**Band gaps of crystals of space group Cm**

The band gaps given below for 12 crystals of space group Cm come from calculations with PBEsol in Quantum ESPRESSO. The crystal structures had been relaxed beforehand with PBE. Unlike the other columns, the mean atomic mass comes straight from the chemical formula and was not calculated.

| crystal | band gap (eV) | mean atomic mass (u) |
|---|---|---|
| GaIn5N6 | 0.0 | 61 |
| Al3InO6 | 3.0 | 29 |
| RbLaZrHfO6 | 3.2 | 59 |
| Cd5Te3Se2 | 0.3 | 110 |
| CuAgGeTe3 | 0.0 | 104 |
| SiGe2Sn3C6 | 1.1 | 50 |
| Al2SbP | 1.0 | 52 |
| Al4GaInN6 | 2.1 | 31 |
| Si2Ge5Sn | 0.0 | 67 |
| GePb6C5 | 0.0 | 115 |
| LiSbSe2 | 0.2 | 72 |
| TaNbO5 | 2.8 | 51 |

SiGe2Sn3C6 and TaNbO5 differ little in mean atomic mass, at 50 u and 51 u, but clearly in band gap, at 1.1 eV and 2.8 eV. On the whole, crystals with a higher mean atomic mass tend to have a smaller band gap, although the trend is not without exceptions. A counterexample is Cd5Te3Se2, whose mean atomic mass (110 u) is higher than that of GaIn5N6 (61 u) but whose band gap (0.3 eV) is larger than the value for GaIn5N6 (0.0 eV). RbLaZrHfO6 and SiGe2Sn3C6 also go against the tendency: RbLaZrHfO6 has the higher mean atomic mass (59 u against 50 u), yet its band gap is larger than that of SiGe2Sn3C6 (3.2 eV against 1.1 eV). For the 3 crystals that contain oxygen, the mean band gap comes to 3.0 eV, and for the rest it comes to 0.5 eV.

Measured band gaps are usually larger than those calculated with PBEsol. Calculations of this kind leave open whether every crystal here can be made, and some of them exist only on paper.